7 films with (100) faces that contain carbon listed. Their density of states near the Fermi level and work function were calculated with r2SCAN, run in the unnamed code.

```
crystal         crystal structure                     film  DOS within 0.2 eV of the Fermi level (states/eV per atom)  work function (eV)
Si2Ge3C(100)                 Imm2                    5.5 Å                                                       0.34               5.089
ZrCoBC(100)                     –  10 Å, Co at the surface                                                       0.43               4.396
Ti3MnB2C2(100)                  –   9 Å, Mn at the surface                                                       0.58               4.349
VMoC(100)                   I-4m2                    8.3 Å                                                       0.87               4.299
HfTaNbC3(100)                Imm2                    9.5 Å                                                       0.30               3.722
Sc3RuC4(100)                 Immm                    4.9 Å                                                       0.69               3.613
LaBC(100)                    I4mm                    6.0 Å                                                       0.34               3.385
```

In this table, work function does not track density of states near the Fermi level in any visible way. Work function runs from 3.385 eV for LaBC(100) up to 5.089 eV for Si2Ge3C(100).